**Distance to the site's neighbours and change in volume per atom of point defects in crystals that contain tellurium**

The table lists distance to the site's neighbours and change in volume per atom for 8 point defects in crystals that contain tellurium. All values were calculated with PBE+D3(BJ) in VASP.

| crystal | crystal structure | defect | mean distance to neighbours (Å) | change in volume (%) |
|---|---|---|---|---|
| Mo2TeSe2S | P3m1 | 12.5% As | 2.517 | -0.98 |
| Bi3TeSe2 | P-3m1 | 25% P | 2.761 | -3.33 |
| Sb2Te2S | P1 | Bi-doped, cell of 30 atoms | 2.779 | 0.69 |
| As2Te3 | C2/m | 25% O | 2.792 | -7.57 |
| Sb4Te5Se | Pm | 20% P | 2.907 | -7.14 |
| Sb4Te3Se3 | Pm | 16.7% Cl | 2.910 | 0.86 |
| Bi2Te2Se | R-3m | 14.3% Sb, −1% biaxial strain in the (0001) plane | 3.112 | -0.05 |
| Bi2Te3 | R-3m | 25% Pb | 3.190 | -1.14 |

The largest change in volume per atom belongs to Sb4Te3Se3 with 16.7% Cl (0.86 %). The smallest change in volume per atom belongs to As2Te3 with 25% O (-7.57 %). No clear link between change in volume per atom and distance to the site's neighbours appears here.